## Change in volume per atom and distance to the site's neighbours across aluminium-doped crystals

This table lists 13 aluminium-doped crystals. For each one it gives the change in volume per atom and distance to the site's neighbours. All values were calculated with MACE-MPA-0 in MACE.

```json
[
  {"crystal": "Ti5Sn3", "crystal structure": "P6_3/mcm", "defect": "Al-doped, cell of 32 atoms", "change in volume (%)": -1.2, "mean distance to neighbours (Å)": 2.830},
  {"crystal": "BaNi2As2O8", "crystal structure": "R-3", "defect": "Al-doped, cell of 52 atoms", "change in volume (%)": 0.5, "mean distance to neighbours (Å)": 1.930},
  {"crystal": "Ge2SiN4", "crystal structure": "P2_1/m", "defect": "Al-doped, cell of 28 atoms", "change in volume (%)": 1.7, "mean distance to neighbours (Å)": 1.856},
  {"crystal": "La3Co4Sn13", "crystal structure": "Pm-3n", "defect": "Al-doped, cell of 40 atoms", "change in volume (%)": -0.8, "mean distance to neighbours (Å)": 3.231},
  {"crystal": "Mg5Hg3", "crystal structure": "P6_3/mcm", "defect": "Al-doped, cell of 32 atoms", "change in volume (%)": -0.4, "mean distance to neighbours (Å)": 3.039},
  {"crystal": "Sn3N4", "crystal structure": "P31c", "defect": "Al-doped, cell of 28 atoms", "change in volume (%)": -2.5, "mean distance to neighbours (Å)": 1.893},
  {"crystal": "Fe2S3O12", "crystal structure": "R-3", "defect": "Al-doped, cell of 34 atoms", "change in volume (%)": -2.8, "mean distance to neighbours (Å)": 1.912},
  {"crystal": "ZrCuSi2", "crystal structure": "P4/nmm", "defect": "Al-doped, cell of 32 atoms", "change in volume (%)": 0.4, "mean distance to neighbours (Å)": 2.746},
  {"crystal": "SiGe", "crystal structure": "Pm", "defect": "Al-doped, cell of 32 atoms", "change in volume (%)": 0.9, "mean distance to neighbours (Å)": 2.465},
  {"crystal": "MgCu", "crystal structure": "CsCl type", "defect": "Al-doped, cell of 32 atoms", "change in volume (%)": -1.3, "mean distance to neighbours (Å)": 2.627},
  {"crystal": "Mo3Sn", "crystal structure": "Pm-3n", "defect": "Al-doped, cell of 32 atoms", "change in volume (%)": -0.9, "mean distance to neighbours (Å)": 2.786},
  {"crystal": "MnGaCo2", "crystal structure": "Heusler", "defect": "Al-doped, cell of 32 atoms", "change in volume (%)": -0.1, "mean distance to neighbours (Å)": 2.475},
  {"crystal": "GaCo3", "crystal structure": "P6_3/mmc", "defect": "Al-doped, cell of 24 atoms", "change in volume (%)": -0.2, "mean distance to neighbours (Å)": 2.540}
]
```

The change in volume per atom doesn't tell you much about the distance to the site's neighbours here. They aren't related in any clear way. Which crystal has the largest change in volume per atom? That's Al-doped Ge2SiN4, at 1.7 %. The smallest belongs to Al-doped Fe2S3O12, at −2.8 %.